This table gives calculated values of the longitudinal speed of sound, Poisson's ratio and shear modulus for 10 crystals of space group I4/mmm. All calculations were carried out with PET-MAD-S 1.6 in UPET.

| crystal | longitudinal speed of sound (km/s) | Poisson's ratio | shear modulus (GPa) |
|---|---|---|---|
| WSi2 | 6.6 | 0.164 | 176.9 |
| Na3P | 5.0 | 0.247 | 17.1 |
| ZrHf2Ti2N5 | 6.7 | 0.251 | 136.2 |
| TiTa2W2C5 | 6.3 | 0.261 | 167.1 |
| Cu5Ag3 | 4.3 | 0.326 | 45.7 |
| ScZn4 | 4.3 | 0.335 | 29.1 |
| Na2Ga3 | 3.6 | 0.336 | 12.0 |
| RbI3 | 2.0 | 0.345 | 4.2 |
| ReGe2 | 4.1 | 0.347 | 48.3 |
| Cd2PbF6 | 4.4 | 0.365 | 28.5 |

The highest longitudinal speed of sound here is that of ZrHf2Ti2N5, 6.7 km/s, and the lowest is found for RbI3, 2.0 km/s. The longitudinal speed of sound and the shear modulus broadly move together. A crystal with a higher longitudinal speed of sound will usually have a higher shear modulus, though not always. Na3P and ReGe2 go against this tendency. The longitudinal speed of sound is higher for Na3P (5.0 km/s) than for ReGe2 (4.1 km/s), whereas the shear modulus of Na3P, 17.1 GPa, is lower than that of ReGe2, 48.3 GPa.